We calculated the minimum optical phonon frequency and elastic constant C33 of 17 crystals that contain aluminium with LDA, using Quantum ESPRESSO 7.5. The results are summarized in the table.

```
crystal            min. optical phonon at Γ (cm⁻¹)  C33 (GPa)
AlSb (wurtzite)                                 45      116.8
AlB3As2P2 (R3m)                                 91      321.1
Al5GaN6 (P31m)                                 205      387.0
Al2SbAs (R3m)                                   57      128.0
AlP (wurtzite)                                 100      178.9
Sc2Al3GaN6 (P3m1)                              104      553.5
Al3P2N (P3m1)                                   88      241.9
Al3As2P (I-4m2)                                 90      118.3
Al2PN (P-4m2)                                  214      169.2
AlBAsN (P-6m2)                                 -74       31.9
ScAlO3 (R3c)                                   245      262.8
YScAlN3 (P3m1)                                 151      448.2
YSc2AlN4 (R3m)                                 125      451.7
Al2InSb3 (I-4m2)                                46       77.1
Al2AsP (R-3m)                                  140      153.1
Al3AsP2 (I-4m2)                                103      125.3
Al2PN (R-3m)                                   230      328.5
```

The elastic constant C33 ranges from 31.9 GPa for AlBAsN to 553.5 GPa for Sc2Al3GaN6. In most cases, a crystal whose minimum optical phonon frequency is higher also has a higher elastic constant C33.

For ScAlO3 and Sc2Al3GaN6, the relation is reversed. The minimum optical phonon frequency of ScAlO3 is higher (245 cm⁻¹ against 104 cm⁻¹), but its elastic constant C33 is lower (262.8 GPa against 553.5 GPa). Al2AsP and AlB3As2P2 also run against the tendency: Al2AsP has the higher minimum optical phonon frequency (140 cm⁻¹ against 91 cm⁻¹), yet its elastic constant C33 is lower (153.1 GPa against 321.1 GPa). The crystals Sc2Al3GaN6 and Al3AsP2 have nearly the same minimum optical phonon frequency (104 cm⁻¹ and 103 cm⁻¹), but clearly different values of the elastic constant C33: 553.5 GPa and 125.3 GPa.

A negative entry among these phonon frequencies marks an imaginary frequency. Where one appears, the structure is not stable in the form shown.